Formation energy, volume per atom and density for crystals of space group F222

Listed: formation energy, volume per atom and density of 14 crystals of space group F222. All values were calculated with MACE-MPA-0 in MACE.

| crystal | formation energy (eV/atom) | volume per atom (Å³) | density (g/cm³) |
|---|---|---|---|
| Si3GeSn2 | 0.3067 | 20.280 | 5.38 |
| CuAuHg2Si2 | 0.3196 | 18.599 | 10.68 |
| ZrNiSi2Ge2 | -0.1619 | 15.646 | 6.21 |
| HfNiSi2Ge2 | -0.1378 | 15.476 | 7.84 |
| TaSiGe | -0.3242 | 15.351 | 10.16 |
| ZrTiSi4 | -0.5114 | 15.254 | 4.56 |
| TiSiGe | -0.4641 | 15.053 | 5.46 |
| ZrMoSi4 | -0.4159 | 15.029 | 5.52 |
| ZrWSi4 | -0.3355 | 14.927 | 7.18 |
| SrYPd4C4 | 0.3674 | 14.536 | 7.43 |
| TiTaSi4 | -0.5063 | 14.364 | 6.57 |
| SrYIr4C4 | 0.0162 | 14.226 | 11.60 |
| Na4SeSO8 | -1.7326 | 14.040 | 2.80 |
| TiVSi4 | -0.5023 | 13.220 | 4.42 |

Of all entries, the formation energy is highest for SrYPd4C4, at 0.3674 eV/atom, and lowest for Na4SeSO8, at -1.7326 eV/atom. Crystals with a higher density mostly have a higher formation energy as well. Against the tendency, the formation energy of ZrWSi4 is lower than that of Si3GeSn2 (-0.3355 eV/atom against 0.3067 eV/atom), although ZrWSi4 has the higher density (7.18 g/cm³ against 5.38 g/cm³).